# Computed band gaps for crystals that contain caesium

We calculated the band gaps of 10 crystals that contain caesium. The calculations used PBE and were run in FLEUR MaX-R8.1. The structures used here were relaxed with PBEsol before these calculations were made. The calculations do not give the mean atomic mass. It is derived from the formula of each crystal.

```json
[
  {"crystal": "Cs2NaYF6 (Fm-3m)", "mean atomic mass (u)": 49.2, "band gap (eV)": 7.290},
  {"crystal": "CsPbF3 (cubic perovskite)", "mean atomic mass (u)": 79.4, "band gap (eV)": 2.718},
  {"crystal": "CsCu2Br3 (Cmcm)", "mean atomic mass (u)": 83.3, "band gap (eV)": 1.566},
  {"crystal": "CsGeBr3 (R3m)", "mean atomic mass (u)": 89.1, "band gap (eV)": 0.496},
  {"crystal": "CsCu2I3 (Cmcm)", "mean atomic mass (u)": 106.8, "band gap (eV)": 1.969},
  {"crystal": "Cs2LiSbI6 (Fm-3m)", "mean atomic mass (u)": 115.6, "band gap (eV)": 1.691},
  {"crystal": "Cs2PdI6 (I4/mmm)", "mean atomic mass (u)": 126.0, "band gap (eV)": 0.242},
  {"crystal": "Cs2AgBiSb2 (P-4m2)", "mean atomic mass (u)": 137.7, "band gap (eV)": 0.000},
  {"crystal": "CsAgPb2I6 (P4/mmm)", "mean atomic mass (u)": 141.7, "band gap (eV)": 0.606},
  {"crystal": "Cs3Bi (Fm-3m)", "mean atomic mass (u)": 151.9, "band gap (eV)": 0.481}
]
```

Cs2NaYF6 has the largest band gap in the table, 7.290 eV. Cs2AgBiSb2 has the smallest, 0.000 eV. Crystals with a larger band gap mostly have a lower mean atomic mass. CsCu2I3 and CsCu2Br3 break the tendency. With 1.969 eV, CsCu2I3 has a larger band gap than CsCu2Br3, which has 1.566 eV. Yet the mean atomic mass of CsCu2I3, 106.8 u, is higher than that of CsCu2Br3, 83.3 u. Band gaps from PBE are usually smaller than measured ones.